Computed values for crystals that contain magnesium: minimum direct gaps

For 17 crystals that contain magnesium, the minimum direct gaps were calculated with LDA, using GPAW, and are collected in the table below. The geometry of each crystal was taken from a previous relaxation with PBEsol. Unlike the other columns, the mean atomic mass comes from the formula alone and was not calculated.

| crystal | structure | mean atomic mass (u) | minimum direct gap (eV) |
|---|---|---|---|
| Mg4Ta2Se9 | P-3c1 | 78.0 | 0.405 |
| Mg4Si2GeSnO12 | P1 | 26.8 | 2.887 |
| MgZnO2 | Cm | 30.4 | 1.737 |
| MgCdS2 | P3m1 | 50.2 | 1.755 |
| MgF2 | P3_121 | 20.8 | 6.298 |
| MgRh2O4 | spinel | 42.0 | 0.984 |
| MgZn2S3 | I-4m2 | 41.9 | 2.282 |
| MgGeN2 | Pna2_1 | 31.2 | 2.850 |
| MgZn3Se4 | Pm | 67.0 | 1.324 |
| MgZnO2 | P4mm | 30.4 | 2.916 |
| MgZn2CdS4 | P3m1 | 49.5 | 1.638 |
| MgBe2H6 | C222 | 5.4 | 5.182 |
| MgWO4 | P2/c | 45.4 | 3.356 |
| Mg3Cd3SeS5 | P3m1 | 54.1 | 1.455 |
| K2BaMgP2O8 | P-3m1 | 30.7 | 5.491 |
| MgZn3O4 | Pm | 35.6 | 1.265 |
| MgIn2O4 | Imma | 45.4 | 1.350 |

Crystals with a larger minimum direct gap tend to have a lower mean atomic mass, though not without exception. The trend does not hold for MgCdS2 and MgZn3O4. Although MgCdS2 has the larger minimum direct gap, 1.755 eV compared with 1.265 eV, its mean atomic mass of 50.2 u is higher than that of MgZn3O4, 35.6 u. Likewise, the tendency does not hold for MgWO4 and MgZnO2 (Cm). MgWO4 has the larger minimum direct gap of the two (3.356 eV, while MgZnO2 (Cm) has 1.737 eV), and yet its mean atomic mass (45.4 u) is higher than that of MgZnO2 (Cm) (30.4 u). The minimum direct gap ranges from 0.405 eV for Mg4Ta2Se9 to 6.298 eV for MgF2.